Band gap and formation energy across crystals that contain zinc

This entry covers 9 crystals that contain zinc. Their band gap and formation energy come from PBE+D3(BJ) calculations run in GPAW 26.7.0. Unlike the other columns, the mean atomic mass is not computed but simply read off from the formula.

```
crystal     structure  band gap (eV)  formation energy (eV/atom)  mean atomic mass (u)
Zn2In2S5       P6_3mc          0.174                      -0.704                    58
ZnSn7O8            Cm          0.744                      -1.300                    64
ZnIn2Ag2S5       P3m1          0.000                      -0.347                    67
CsZn2Al2       I4/mmm          0.000                       0.280                    64
ZnCdSnO3         P4mm          0.276                      -1.044                    57
ZnSnAs2           R3m          0.000                      -0.105                    83
ZrZnI6             R3          1.392                      -1.084                   115
Zn2In2S5        P-3m1          0.178                      -0.636                    58
ZnSe2        P6_3/mmc          0.000                      -0.047                    74
```

Crystals with a higher formation energy mostly have a smaller band gap. ZrZnI6 does not fit this tendency. Its formation energy is higher than that of ZnSn7O8 (-1.084 eV/atom against -1.300 eV/atom), yet its band gap is larger (1.392 eV against 0.744 eV).